I calculated the minimum direct gaps of 10 crystals that contain silicon with HSE06@PBE, using GPAW, and put the results in the table below. All geometries had been relaxed with r2SCAN before I ran these calculations. The average atomic mass is fixed by the formula, so it doesn't depend on the calculations.

```json
[
  {"crystal": "Si2GeN4", "structure": "P2_1/m", "minimum direct gap (eV)": 5.43, "mean atomic mass (u)": 26.40},
  {"crystal": "Mg4SiSnO8", "structure": "F-43m", "minimum direct gap (eV)": 5.04, "mean atomic mass (u)": 26.57},
  {"crystal": "SiGe3O8", "structure": "R-3", "minimum direct gap (eV)": 3.47, "mean atomic mass (u)": 31.16},
  {"crystal": "Zr3Si3N8", "structure": "R3", "minimum direct gap (eV)": 3.81, "mean atomic mass (u)": 33.57},
  {"crystal": "HfSi2SnO8", "structure": "Imm2", "minimum direct gap (eV)": 4.84, "mean atomic mass (u)": 40.11},
  {"crystal": "Si3As3N", "structure": "P6_3/m", "minimum direct gap (eV)": 1.87, "mean atomic mass (u)": 46.15},
  {"crystal": "SrGaSiH", "structure": "P3m1", "minimum direct gap (eV)": 1.76, "mean atomic mass (u)": 46.61},
  {"crystal": "SiGe3", "structure": "R3m", "minimum direct gap (eV)": 0.98, "mean atomic mass (u)": 61.49},
  {"crystal": "Si2Ge3Sn", "structure": "I-4m2", "minimum direct gap (eV)": 0.81, "mean atomic mass (u)": 65.46},
  {"crystal": "CsRbSiI5Br", "structure": "Imm2", "minimum direct gap (eV)": 1.05, "mean atomic mass (u)": 106.76}
]
```

In general, the minimum direct gap goes down as the mean atomic mass goes up. Where the mean atomic mass is higher, the minimum direct gap tends to be smaller. I'd point to HfSi2SnO8 and SiGe3O8 as one exception. The mean atomic mass is 40.11 u for HfSi2SnO8 and 31.16 u for SiGe3O8, while the minimum direct gap is 4.84 eV for HfSi2SnO8 and 3.47 eV for SiGe3O8, so the minimum direct gap of HfSi2SnO8 is larger despite its higher mean atomic mass. I get the largest minimum direct gap for Si2GeN4, 5.43 eV, and the smallest minimum direct gap for Si2Ge3Sn, 0.81 eV. The mean minimum direct gap is 4.45 eV among the 3 crystals that contain oxygen, against 2.24 eV among those that don't.

As a caveat, this kind of calculation can't tell which of these crystals can be made, and a few exist only on paper.